For 14 crystals of space group I4_1/amd, the static permittivity, density and minimum optical phonon frequency have been calculated with r2SCAN, using the unnamed code. The results are collected in the table below.

```
crystal	static relative permittivity	density (g/cm³)	min. optical phonon at Γ (cm⁻¹)
HfO2	12.71	8.317	115.91
HfSiSe4	16.72	5.886	-37.86
TaBO4	14.34	8.003	162.06
ZrSiO4	12.37	4.634	138.67
PaYO4	22.19	8.263	137.55
HfSiO4	11.63	6.947	145.00
BSbO4	11.93	6.055	152.64
HfSiS4	13.76	4.440	-46.40
NbBO4	16.77	5.229	150.39
CeO2	21.83	5.307	110.91
LaAsO4	10.47	5.132	89.15
LaVO4	11.96	4.621	84.03
ThO2	12.71	7.385	96.63
BaCu2O2	14.70	5.978	50.01
```

At the upper end of the range, PaYO4 reaches a static permittivity of 22.19. At the lower end stands LaAsO4, with 10.47. The data do not show any evident connection between the static permittivity and the density. Negative values appear in the phonon frequency table as a way of recording imaginary frequencies. A structure with such modes cannot be regarded as stable in this form.